Films with (001) faces: work function and density of states near the Fermi level

The table lists the work function and density of states near the Fermi level of 7 films with (001) faces, calculated with PBE in VASP. All values refer to crystal structures that had been relaxed with PBEsol in an earlier step.

```
crystal       crystal structure    film  work function (eV)  DOS within 0.2 eV of the Fermi level (states/eV per atom)
Ni(001)                     fcc   6.9 Å                 4.9                                                       1.78
PtIr3(001)                 Pmmn  10.9 Å                 4.9                                                       1.21
HfTiSi4(001)               P2/c   8.4 Å                 4.1                                                       0.54
CoNiSi2(001)               P2_1  13.3 Å                 4.8                                                       0.48
PdSb2(001)                 Pa-3  12.9 Å                 4.4                                                       0.31
NbB(001)                   Cmcm   9.5 Å                 3.4                                                       0.31
Hf3C2N(001)              I4/mmm  13.7 Å                 3.1                                                       0.16
```

A higher density of states near the Fermi level is, for most entries, accompanied by a larger work function. The trend does not hold for HfTiSi4(001) and CoNiSi2(001). Although the density of states near the Fermi level of HfTiSi4(001), 0.54 states/eV per atom, is higher than that of CoNiSi2(001), 0.48 states/eV per atom, the work function of HfTiSi4(001) (4.1 eV) is smaller than that of CoNiSi2(001) (4.8 eV). The highest density of states near the Fermi level in the table belongs to Ni(001) (1.78 states/eV per atom), the lowest density of states near the Fermi level to Hf3C2N(001) (0.16 states/eV per atom).